**Minimum direct gaps in a set of crystals of space group R-3m**

Here we look at 14 crystals of space group R-3m. Their minimum direct gaps were calculated with G0W0@PBE in VASP and are given in the table. The crystal structures had been relaxed with PBEsol before these calculations. The mean atomic mass in the table is not a result of the calculations. It follows directly from the formula.

```json
[
  {"crystal": "LiAgCl2", "minimum direct gap (eV)": 4.9, "mean atomic mass (u)": 46.43},
  {"crystal": "NaScO2", "minimum direct gap (eV)": 6.9, "mean atomic mass (u)": 24.99},
  {"crystal": "Ba2PCl", "minimum direct gap (eV)": 2.0, "mean atomic mass (u)": 85.27},
  {"crystal": "Li4NCl", "minimum direct gap (eV)": 3.3, "mean atomic mass (u)": 12.87},
  {"crystal": "InTlS2", "minimum direct gap (eV)": 1.7, "mean atomic mass (u)": 95.83},
  {"crystal": "Na2HCl", "minimum direct gap (eV)": 6.6, "mean atomic mass (u)": 20.61},
  {"crystal": "Mg3ZnO4", "minimum direct gap (eV)": 5.5, "mean atomic mass (u)": 25.29},
  {"crystal": "LiYTe2", "minimum direct gap (eV)": 3.0, "mean atomic mass (u)": 87.76},
  {"crystal": "MgPbN2", "minimum direct gap (eV)": 0.9, "mean atomic mass (u)": 64.88},
  {"crystal": "YInN2", "minimum direct gap (eV)": 2.6, "mean atomic mass (u)": 57.94},
  {"crystal": "MgZnO2", "minimum direct gap (eV)": 4.9, "mean atomic mass (u)": 30.42},
  {"crystal": "KNaI2", "minimum direct gap (eV)": 5.9, "mean atomic mass (u)": 78.97},
  {"crystal": "NaSbN2", "minimum direct gap (eV)": 2.9, "mean atomic mass (u)": 43.19},
  {"crystal": "CaCN2", "minimum direct gap (eV)": 6.1, "mean atomic mass (u)": 20.03}
]
```

The largest minimum direct gap belongs to NaScO2 (6.9 eV). The smallest minimum direct gap belongs to MgPbN2 (0.9 eV). The minimum direct gap and the mean atomic mass mostly move in opposite directions here. Not every pair fits. KNaI2 has a minimum direct gap of 5.9 eV and Li4NCl one of 3.3 eV, so the minimum direct gap of KNaI2 is larger, but the mean atomic mass of KNaI2 is higher: 78.97 u, compared with 12.87 u for Li4NCl. Likewise, LiYTe2 has a larger minimum direct gap than MgPbN2 (3.0 eV and 0.9 eV, respectively), while its mean atomic mass is higher (87.76 u against 64.88 u).